We ran rev-vdW-DF2 calculations in VASP on 20 crystals that contain sodium and collected their formation energy, mean nearest-neighbour distance and band gap in the table below.

```
crystal,formation energy (eV/atom),mean nearest-neighbour distance (Å),band gap (eV)
NaFeH4 (Cmmm),0.16,1.70,0.000
NaC12 (P6/mmm),-0.03,1.53,0.000
Na2Ga2TeSe3 (P3m1),-0.20,2.70,0.000
NaAlBrN (R3m),-0.21,2.12,0.000
NaSn2As2 (R-3m),-0.26,2.79,0.000
NaAuSe (P4/nmm),-0.29,2.81,0.000
NaGaTe2 (R3m),-0.29,2.98,0.353
NaMg2As2 (R-3m),-0.38,2.70,0.000
NaAgSe (P4/nmm),-0.52,2.82,0.215
KNaGa2Te4 (I422),-0.63,2.87,0.297
NaBS2 (Pmc2_1),-0.71,2.04,0.374
KNaAl2Te4 (I422),-0.74,2.86,1.412
NaSbS2 (R-3m),-0.78,2.81,0.994
NaGaSeS (R3m),-0.82,2.65,0.393
NaBiS2 (R-3m),-0.87,2.86,1.455
NaInBrCl (Amm2),-1.33,2.86,1.910
NaScH2F2 (R3m),-1.98,2.10,3.229
NaPO3 (R3m),-2.04,1.66,2.730
Na2HfSnO4 (Cm),-2.10,2.12,0.554
Na2Co3F8 (R-3m),-2.10,2.08,0.284
```

If you sort by formation energy, you will see the band gap fall as the formation energy rises for most of the crystals, though not for every one. For KNaAl2Te4 and Na2Co3F8 the rule breaks down. The formation energy is −0.74 eV/atom for KNaAl2Te4 and −2.10 eV/atom for Na2Co3F8, while the band gap is 1.412 eV for KNaAl2Te4 and 0.284 eV for Na2Co3F8, so the band gap of KNaAl2Te4 is larger.